For 10 crystals of space group Pm, the lattice parameter b, density of states near the Fermi level and lattice parameter c were computed with SIESTA using AM05. The values are collected in the table below. Some of the crystals considered here exist only on paper. The calculations say nothing about whether each can be made.

```
crystal	b (Å)	DOS within 0.2 eV of the Fermi level (states/eV per atom)	c (Å)
ZrTaW2Si4	4.03	0.60	6.10
Al2Ni4BiSb	3.95	0.48	5.81
NiPd3Si2Ge2	3.45	0.30	6.10
NiPd2PtGe4	3.57	0.30	6.09
Pd3RuSi2Ge2	3.20	0.27	6.45
HfTa2NbV2C4	3.09	0.27	7.46
TiTa2NbV2C4	3.05	0.26	7.36
V2W3C2N3	2.75	0.20	7.48
Ta2W3C2N3	2.83	0.19	7.70
Nb2W3C2N3	2.83	0.18	7.70
```

- The density of states near the Fermi level ranges from 0.18 states/eV per atom for Nb2W3C2N3 to 0.60 states/eV per atom for ZrTaW2Si4.
- The table shows a general tendency for the density of states near the Fermi level to rise with the lattice parameter b, even if individual crystals depart from it.
- The tendency is not without exceptions. Thus Nb2W3C2N3 has a larger lattice parameter b than V2W3C2N3 (2.83 Å against 2.75 Å), yet its density of states near the Fermi level is lower: 0.18 states/eV per atom compared with 0.20 states/eV per atom.
- The 5 crystals that contain carbon have a mean density of states near the Fermi level of 0.22 states/eV per atom, compared with 0.39 states/eV per atom for the rest.
- No consistent trend appears in V2W3C2N3 0.20 states/eV per atom, Nb2W3C2N3 0.18 states/eV per atom, Ta2W3C2N3 0.19 states/eV per atom: going down the group, the density of states near the Fermi level rises at some steps and falls at others.